### Computed maximum atomic spin moment and degree of spin polarisation near the Fermi level of crystals of space group Immm

I computed maximum atomic spin moment and degree of spin polarisation near the Fermi level for 10 crystals of space group Immm with WC, using FLEUR. The results are in the table. I relaxed all crystal structures with PBEsol before these calculations. The mean atomic mass is not a calculated result. It follows from the formula.

```json
[
  {"crystal": "VAu2", "max. spin moment of an atom (μB)": 1.43, "degree of spin polarisation (%)": 69.96, "mean atomic mass (u)": 148.29},
  {"crystal": "Co2Pd", "max. spin moment of an atom (μB)": 1.78, "degree of spin polarisation (%)": 75.50, "mean atomic mass (u)": 74.76},
  {"crystal": "Ni2Pd", "max. spin moment of an atom (μB)": 0.73, "degree of spin polarisation (%)": 80.34, "mean atomic mass (u)": 74.60},
  {"crystal": "VCo2", "max. spin moment of an atom (μB)": 0.78, "degree of spin polarisation (%)": 36.18, "mean atomic mass (u)": 56.27},
  {"crystal": "Nb2VN3", "max. spin moment of an atom (μB)": 0.84, "degree of spin polarisation (%)": 18.24, "mean atomic mass (u)": 46.46},
  {"crystal": "Zr2Ti2CrN5", "max. spin moment of an atom (μB)": 2.39, "degree of spin polarisation (%)": 3.33, "mean atomic mass (u)": 40.02},
  {"crystal": "NbCr2N3", "max. spin moment of an atom (μB)": 2.14, "degree of spin polarisation (%)": 21.54, "mean atomic mass (u)": 39.82},
  {"crystal": "Fe2MoB4", "max. spin moment of an atom (μB)": 0.70, "degree of spin polarisation (%)": 61.26, "mean atomic mass (u)": 35.84},
  {"crystal": "Ti2CrN3", "max. spin moment of an atom (μB)": 1.94, "degree of spin polarisation (%)": 20.88, "mean atomic mass (u)": 31.63},
  {"crystal": "Sc3FeC4", "max. spin moment of an atom (μB)": 0.57, "degree of spin polarisation (%)": 5.35, "mean atomic mass (u)": 29.84}
]
```

Of all entries, Ni2Pd has the highest degree of spin polarisation near the Fermi level (80.34 %) and Zr2Ti2CrN5 the lowest (3.33 %). Where the degree of spin polarisation near the Fermi level is higher, the mean atomic mass is mostly higher as well. Fe2MoB4 and Nb2VN3 go against this. Fe2MoB4 has the higher degree of spin polarisation near the Fermi level (61.26 % against 18.24 %), yet its mean atomic mass is lower: 35.84 u against 46.46 u. The 4 crystals that contain nitrogen have a mean degree of spin polarisation near the Fermi level of 16.00 %. The others average 54.77 %.